For each of 14 crystals that contain cadmium, the table gives the band gap and mean nearest-neighbour distance as calculated with optB88-vdW in SIESTA.

```
crystal,band gap (eV),mean nearest-neighbour distance (Å)
CdS (zinc blende),1.071,2.568
Cd2SnPbP4 (I-4),0.000,2.597
ZnGa4CdO8 (F-43m),1.821,2.032
CaCdBiF (P4/nmm),0.287,2.726
ZnCdSe2 (P-4m2),0.701,2.560
CdAg2 (Immm),0.000,2.963
CdSbS3 (C2/m),0.627,2.489
CdSe (zinc blende),0.501,2.680
TaVCdO6 (Cm),2.035,1.859
CdZnS2 (R3m),1.299,2.421
Cd4TeSe2S (Pmm2),0.400,2.671
Cd6Se5S (R3),0.624,2.634
CdSnTe2 (P4mm),0.000,3.015
Cd2AsPSe6 (R3),0.828,2.425
```

Crystals with a larger mean nearest-neighbour distance mostly have a smaller band gap. Against this trend, CdSe has a band gap of 0.501 eV, which is larger than the 0.000 eV of Cd2SnPbP4, although its mean nearest-neighbour distance of 2.680 Å is larger than the 2.597 Å of Cd2SnPbP4. A pair with almost equal mean nearest-neighbour distance is CdS and Cd2SnPbP4, at 2.568 Å and 2.597 Å. Their band gap differs clearly, at 1.071 eV and 0.000 eV.